Maximum gap near the Fermi level and defect formation energy calculated for point defects in crystals that contain arsenic

For 10 point defects in crystals that contain arsenic we calculated the maximum gap near the Fermi level and defect formation energy with PBE, using GPAW. The results are collected in the table below.

| crystal | crystal structure | defect | max. gap near the Fermi level (eV) | defect formation energy (eV) |
|---|---|---|---|---|
| Al3Ga2Sb2As3 | Cm | Al-on-Ga antisite (next to 4 As), cell of 30 atoms | 0.4 | -0.27 |
| Al4AsP3 | Cm | As-on-Al antisite (site 1 of 4), cell of 48 atoms | 0.6 | 2.48 |
| AlInAsP | Pmm2 | As-on-P antisite, cell of 32 atoms | 0.9 | 0.14 |
| AlAs | zinc blende | As-on-Al antisite, cell of 54 atoms | 0.4 | 3.11 |
| Al2AsP | R3m | P vacancy (site 2 of 2), cell of 31 atoms | 0.3 | 3.97 |
| Al3SbAs2 | P3m1 | Al-on-As antisite (site 4 of 4), cell of 36 atoms | 0.3 | 3.20 |
| Sb2As2Te5Se | Cm | As interstitial, cell of 31 atoms | 0.4 | 1.24 |
| Li3As | Fm-3m | Li vacancy (next to 8 Li), cell of 63 atoms | 1.2 | 0.67 |
| GaAlAs2 | P-4m2 | Al-on-Ga antisite, cell of 32 atoms | 0.9 | -0.28 |
| Al2SbAs | P-4m2 | Al vacancy (next to 2 As and 2 Sb), cell of 31 atoms | 0.8 | 2.93 |

In general, the defect formation energy tends to be lower where the maximum gap near the Fermi level is larger. The Al vacancy in Al2SbAs and the Al-on-Ga antisite in Al3Ga2Sb2As3 depart from this pattern: with 0.8 eV against 0.4 eV, the Al vacancy in Al2SbAs has the larger maximum gap near the Fermi level, yet its defect formation energy of 2.93 eV is higher than the -0.27 eV found for the Al-on-Ga antisite in Al3Ga2Sb2As3.